This memo covers 12 point defects in crystals that contain silicon. Their gap between filled and empty levels and maximum atomic spin moment were calculated with CP2K using PBE, and the results are tabulated below. The geometries used here are those obtained from an earlier relaxation with PBEsol.

```
crystal     crystal structure                                                             defect  gap between filled and empty levels (eV)  max. spin moment of an atom (μB)
ZnSiO3                    R32                                       Zn vacancy, cell of 39 atoms                                      0.00                             0.241
Mg2SiO4                 P-3m1                                                           12.5% Na                                      0.00                             0.168
Cs2SiAsP                 Ima2                                 P-on-Si antisite, cell of 30 atoms                                      0.09                             0.237
SiO2                   P3_121                                                           11.1% Sb                                      0.78                             0.489
ZrHfSi2O8               I-4m2                         Si vacancy (site 1 of 2), cell of 35 atoms                                      0.00                             0.905
SiGe7                    Cmm2  Mn-doped, −1% biaxial strain in the (110) plane, cell of 32 atoms                                      0.00                             3.710
YScSi2O7                   C2                                                            7.14% N                                      1.34                             0.903
Ge2SiN4                 I-42d                                         Al-doped, cell of 28 atoms                                      0.00                             0.101
SiSn                     R-3m                                         Co-doped, cell of 28 atoms                                      0.00                             0.821
SiSeS                      P1                                                            12.5% P                                      0.52                             0.755
SiGe5                  C222_1                                         Mn-doped, cell of 24 atoms                                      0.00                             3.809
Si2Ge3SnN8                 Pm                          N vacancy (site 2 of 8), cell of 27 atoms                                      0.00                             0.526
```

The largest maximum atomic spin moment belongs to Mn-doped SiGe5 (3.809 μB) and the smallest to Al-doped Ge2SiN4 (0.101 μB). Comparing gap between filled and empty levels with maximum atomic spin moment across the table shows no obvious pattern. Averaged over the 4 crystals that contain germanium, the maximum atomic spin moment is 2.037 μB. For the others the mean is 0.565 μB.